Calculated mean nearest-neighbour distance and density for crystals that contain sulfur

For 12 crystals that contain sulfur, the mean nearest-neighbour distance and density were calculated at the CHGNet 0.3.0+D3(BJ) level using the chgnet package. The results are collected in the following table. The mean atomic mass column is derived from the formula of each crystal, not calculated.

| crystal | structure | mean nearest-neighbour distance (Å) | mean atomic mass (u) | density (g/cm³) |
|---|---|---|---|---|
| AlCuS2 | Pmn2_1 | 2.21 | 39 | 3.6 |
| Ga4Se3S | P3m1 | 2.42 | 68 | 4.9 |
| ZrSnS4 | P2/m | 2.56 | 56 | 4.3 |
| ZnS | wurtzite | 2.33 | 49 | 4.1 |
| Cd2SeS | R3m | 2.56 | 84 | 5.2 |
| GaS | R-3m | 2.34 | 51 | 4.1 |
| HgS | P6_3mc | 2.56 | 116 | 7.5 |
| As2S3 | Pnma | 2.33 | 49 | 4.0 |
| SnS2 | P6_3mc | 2.58 | 61 | 4.5 |
| ZrS3 | P2_1/m | 2.34 | 47 | 3.9 |
| W3MoS8 | P-6m2 | 2.41 | 75 | 7.1 |
| Ga4In4Se7S | Pm | 2.53 | 83 | 5.3 |

Of all entries, SnS2 has the largest mean nearest-neighbour distance (2.58 Å) and AlCuS2 the smallest (2.21 Å). The mean atomic mass and the mean nearest-neighbour distance tend to rise together: where the mean atomic mass is higher, the mean nearest-neighbour distance is usually larger too.

The trend does not hold for every pair. W3MoS8 has the higher mean atomic mass (75 u against 56 u), yet its mean nearest-neighbour distance is smaller than that of ZrSnS4 (2.41 Å against 2.56 Å). Another counterexample follows from the values for Ga4In4Se7S and SnS2. The mean atomic mass is 83 u for Ga4In4Se7S and 61 u for SnS2, and the mean nearest-neighbour distance is 2.53 Å for Ga4In4Se7S and 2.58 Å for SnS2, so Ga4In4Se7S has the higher mean atomic mass but its mean nearest-neighbour distance is smaller.